We calculated the lattice parameter a, density and minimum optical phonon frequency of 9 crystals of space group P3m1 that contain nitrogen with optB88-vdW. The runs were done in CP2K 2026.2. The table below collects the results.

```
crystal   a (Å)  density (g/cm³)  min. optical phonon at Γ (cm⁻¹)
GaBN2      2.91             5.08                           267.46
YScAlN3    3.21             4.86                           139.55
CdSiN2     3.15             5.60                           121.24
HfTiNbN3   3.12             9.35                           120.79
ScInN2     3.56             5.10                           114.87
YAlInN3    3.27             6.19                           100.74
Ga2PN      3.57             4.69                            84.24
HgSiBiN    4.05             7.79                            33.27
GaInAsN    3.77             5.66                            24.83
```

- The minimum optical phonon frequency spans from 24.83 cm⁻¹ for GaInAsN to 267.46 cm⁻¹ for GaBN2.
- In most cases, the crystals with a larger lattice parameter a have a lower minimum optical phonon frequency.
- YScAlN3 and HfTiNbN3 run against this trend. YScAlN3 has the larger lattice parameter a (3.21 Å against 3.12 Å). Yet its minimum optical phonon frequency is higher (139.55 cm⁻¹ against 120.79 cm⁻¹).